This page collects calculated minimum direct gaps for 17 crystals that contain gallium. The calculations used PBE as implemented in GPAW. The geometries used here were relaxed with LDA in a separate step. Mean atomic masses come directly from the formulas, not from the calculations.

| crystal | structure | minimum direct gap (eV) | mean atomic mass (u) |
|---|---|---|---|
| AlGa3Sb4 | Cm | 0.27 | 90.40 |
| Ga2SbAs | P-4m2 | 0.28 | 84.03 |
| AlGaSbAs | R3m | 0.55 | 73.35 |
| Ga3AlAs4 | Cm | 0.86 | 66.98 |
| GaBSbAs | R3m | 0.99 | 69.30 |
| GaAl3As4 | Cm | 1.18 | 56.29 |
| GaBP2 | R3m | 1.32 | 35.62 |
| Al4GaAs5 | Imm2 | 1.50 | 55.23 |
| GaCuO2 | P6_3/mmc | 1.92 | 41.32 |
| GaN | NiAs type | 1.98 | 41.87 |
| GaN | zinc blende | 2.00 | 41.87 |
| Y2AlGa2InN6 | P1 | 2.50 | 45.26 |
| Ga3AlN4 | Cm | 2.70 | 36.52 |
| GaN | rock salt | 3.08 | 41.87 |
| TaGaO4 | P1 | 4.10 | 52.44 |
| GaPO4 | C222_1 | 4.79 | 27.45 |
| TaGaO4 | P3_121 | 4.80 | 52.44 |

Sorting by mean atomic mass roughly reverses the order by minimum direct gap: a higher mean atomic mass mostly goes with a smaller minimum direct gap. An exception appears with TaGaO4 (P1), whose mean atomic mass of 52.44 u exceeds that of GaBP2 (35.62 u). Its minimum direct gap, 4.10 eV, is nevertheless larger than that of GaBP2, 1.32 eV. A further case is TaGaO4 (P3_121) against GaCuO2: mean atomic mass of 52.44 u for TaGaO4 (P3_121) and 41.32 u for GaCuO2, so TaGaO4 (P3_121) has the higher mean atomic mass, whereas the minimum direct gap of TaGaO4 (P3_121) is larger (4.80 eV against 1.92 eV).